Calculated maximum gap near the Fermi level and distance to the site's neighbours of point defects in crystals that contain germanium

Listed below are 18 point defects in crystals that contain germanium with their maximum gap near the Fermi level and distance to the site's neighbours. These are calculated values, obtained with rev-vdW-DF2 in VASP.

```
crystal,crystal structure,defect,max. gap near the Fermi level (eV),mean distance to neighbours (Å)
Ge3F8,P2_1/c,8.33% P,2.15,1.638
GeSb2S4,R3m,"Al-doped, cell of 28 atoms",0.43,2.234
Si4Ge3,Cm,6.25% P,0.48,2.416
GeSnSe2,Pmn2_1,12.5% Al,0.32,2.514
Ge4Se3S,Pm,6.25% Sb,0.48,2.675
Ge2Sn2Se3S,Pm,8.33% As,0.30,2.687
GeSb2Se4,–,"As-doped, sheet, cell of 28 atoms",0.35,2.735
Ge3SnSe3S,Pm,8.33% Sb,0.53,2.761
Ge2As2Te5,P-3m1,"P-doped, cell of 36 atoms",0.22,2.889
Ge2SeS,Pmn2_1,"12.5% Br, +2.4% biaxial strain in the (010) plane",1.11,2.947
GeBi2Sb2Te7,P3m1,"S-doped, cell of 36 atoms",0.20,2.974
GeBi2Te4,R3m,"Si-doped, cell of 28 atoms",0.34,2.992
Sc2Ge2Te5,P-3m1,"Br-doped, cell of 36 atoms",0.65,3.031
Ge2Sb2Te5,P-3m1,"Pb-doped, cell of 36 atoms",0.24,3.185
ScGe2SbTe5,P3m1,"Pb-doped, cell of 36 atoms",0.40,3.200
YGe2SbTe5,P3m1,"Pb-doped, cell of 36 atoms",0.52,3.211
Ge4SnTe5,R3m,6.67% I,0.37,3.246
GeBi4Te7,P-3m1,"I-doped, cell of 36 atoms",0.30,3.414
```

Across these crystals, the maximum gap near the Fermi level and the distance to the site's neighbours vary without any clear relation to each other. The 9 crystals that contain tellurium have a mean distance to the site's neighbours of 3.127 Å, the others one of 2.512 Å.